For 13 crystals of space group R-3, the Poisson's ratio and Debye temperature come from calculations with SevenNet-l3i5 in SevenNet. The table collects them.

<table>
<tr><th>crystal</th><th>Poisson's ratio</th><th>elastic Debye temperature (K)</th></tr>
<tr><td>Lu2CdSiO6</td><td>0.315</td><td>381.7</td></tr>
<tr><td>Al3GaO6</td><td>0.245</td><td>783.5</td></tr>
<tr><td>La2SnPbO6</td><td>0.313</td><td>303.9</td></tr>
<tr><td>La2ZrPbO6</td><td>0.310</td><td>311.2</td></tr>
<tr><td>TaNbAg2O6</td><td>0.339</td><td>401.1</td></tr>
<tr><td>Mg6WTeO12</td><td>0.295</td><td>517.7</td></tr>
<tr><td>NiPt3As8</td><td>0.343</td><td>280.5</td></tr>
<tr><td>Ga2InBiO6</td><td>0.341</td><td>382.1</td></tr>
<tr><td>La2TiPbO6</td><td>0.317</td><td>310.1</td></tr>
<tr><td>Sc3GaO6</td><td>0.287</td><td>597.3</td></tr>
<tr><td>FeCo12Ir</td><td>0.259</td><td>416.5</td></tr>
<tr><td>La2HfPbO6</td><td>0.310</td><td>303.1</td></tr>
<tr><td>ZnIn2GeO6</td><td>0.304</td><td>436.2</td></tr>
</table>

The Poisson's ratio and the Debye temperature tend to move in opposite directions. A higher Poisson's ratio usually comes with a lower Debye temperature. Compare Ga2InBiO6 with La2HfPbO6. The Poisson's ratio is 0.341 for Ga2InBiO6 and 0.310 for La2HfPbO6. The Debye temperature is 382.1 K for Ga2InBiO6 and 303.1 K for La2HfPbO6, so it is higher for the crystal with the higher Poisson's ratio. At the top of the range in Poisson's ratio is NiPt3As8, with 0.343. At the bottom is Al3GaO6, with 0.245.